Results for crystals that contain phosphorus: minimum direct gap and mean nearest-neighbour distance

For 14 crystals that contain phosphorus, minimum direct gap and mean nearest-neighbour distance were calculated with PBE in the unnamed code. The table sums up what came out.

| crystal | minimum direct gap (eV) | mean nearest-neighbour distance (Å) |
|---|---|---|
| AlSb2AsP2 (P3m1) | 0.7 | 2.52 |
| Na4Zn4AsP3 (P-43m) | 0.3 | 2.67 |
| TaBi2PO8 (Cm) | 3.2 | 1.88 |
| Y4P3F3 (P2/m) | 0.2 | 2.35 |
| AlP (zinc blende) | 3.1 | 2.38 |
| Mg4Cu4AsP3 (P-43m) | 0.5 | 2.54 |
| BPO4 (I-4) | 7.4 | 1.49 |
| Al4SbAs2P (Pmm2) | 0.8 | 2.46 |
| AlB2P3 (Cmc2_1) | 1.2 | 2.05 |
| Ga3InP4 (Cm) | 0.9 | 2.41 |
| Na3PO4 (I-42m) | 4.0 | 1.85 |
| ZnGeP2 (I-42d) | 1.2 | 2.37 |
| Al2GaP3 (Cm) | 1.7 | 2.38 |
| AsPO5 (Cc) | 2.9 | 1.59 |

In most cases a larger minimum direct gap goes along with a smaller mean nearest-neighbour distance. Compare Al4SbAs2P with Y4P3F3: Al4SbAs2P has the larger minimum direct gap, 0.8 eV against 0.2 eV, and still its mean nearest-neighbour distance is larger, 2.46 Å against 2.35 Å. Another exception is AlP compared with AlB2P3. AlP has the larger minimum direct gap (3.1 eV against 1.2 eV), yet its mean nearest-neighbour distance of 2.38 Å is larger than the 2.05 Å of AlB2P3.